For 6 films with (10-10) faces, the band gap, ionisation energy and electron affinity were calculated with HSE06 using VASP. The results are given below. The crystal structures had been relaxed beforehand with LDA.

```
crystal	crystal structure	film	band gap (eV)	ionisation energy (eV)	electron affinity (eV)
InN(10-10)	wurtzite	12.2 Å	0.933	5.6	4.65
GeS2(10-10)	P3_221	11.5 Å	3.026	6.9	3.83
Al5InSb6(10-10)	P31m	13.1 Å	1.519	5.3	3.79
InSb(10-10)	wurtzite	15.7 Å	1.126	4.8	3.71
ZnS(10-10)	wurtzite	9.7 Å	3.651	6.5	2.89
AlAs(10-10)	wurtzite	3.4 Å	3.254	6.1	2.85
```

- Where the ionisation energy is higher, the band gap is usually larger as well.
- InN(10-10) and Al5InSb6(10-10) run against this tendency: InN(10-10) has the higher ionisation energy (5.6 eV against 5.3 eV), yet its band gap is smaller (0.933 eV against 1.519 eV).
- Averaged over the 3 crystals that contain indium, the ionisation energy is 5.2 eV, against 6.5 eV for the rest.